**Band gap and ionisation energy of films that contain oxygen: calculated values**

For 10 films that contain oxygen, the band gap and ionisation energy were calculated with r2SCAN, using VASP. The results are collected in the following table. The atomic positions and cells had been relaxed with PBEsol before the present calculations were made.

```
crystal,crystal structure,film,band gap (eV),ionisation energy (eV)
Ge3Sn2O10(001),–,"7 Å, Sn at the surface",0.601,5.881
CdO(110),zinc blende,9.0 Å,0.745,5.834
Li2PdO2(010),Immm,7.6 Å,1.366,4.169
TiGeO4(010),Cmmm,12.9 Å,1.745,8.167
Hf3S2O4(100),–,"8 Å, S at the surface",1.933,6.901
ZnSiO3(100),C2/m,17.6 Å,1.991,6.550
MgO(110),rock salt,6.0 Å,2.536,4.908
KScO2(11-20),R-3m,9.6 Å,3.216,3.954
SrZrO3(100),Pnma,5.8 Å,3.875,5.282
AlPO4(001),P2_1,4.5 Å,6.396,8.706
```

Between the ionisation energy and the band gap, no clear relation could be made out for these crystals. Of all the crystals listed, AlPO4(001) had the highest ionisation energy and KScO2(11-20) the lowest.